**Crystals of space group Cm, with calculated formation energy and Debye temperature**

For 7 crystals of space group Cm, the formation energy and Debye temperature were calculated with PBEsol, using VASP 6.6.1. The results are given in the following table.

```
crystal      formation energy (eV/atom)  elastic Debye temperature (K)
MgCdTe2                         −0.5956                            165
Mg3Zn2CdTe6                     −0.5938                            187
AlGaIn2As4                      −0.2701                            286
NbIn2SbO8                       −1.8959                            348
Al5Sb2As2P                      −0.2964                            350
Al2GaInO6                       −2.3708                            547
GaBAsN                          −0.2076                            583
```

Of all entries, GaBAsN has the highest formation energy (−0.2076 eV/atom) and Al2GaInO6 the lowest (−2.3708 eV/atom). No clear connection between the formation energy and the Debye temperature is apparent in these data. Of the crystals listed, 3 contain arsenic. Their mean formation energy is −0.2580 eV/atom, while that of the others is −1.3640 eV/atom.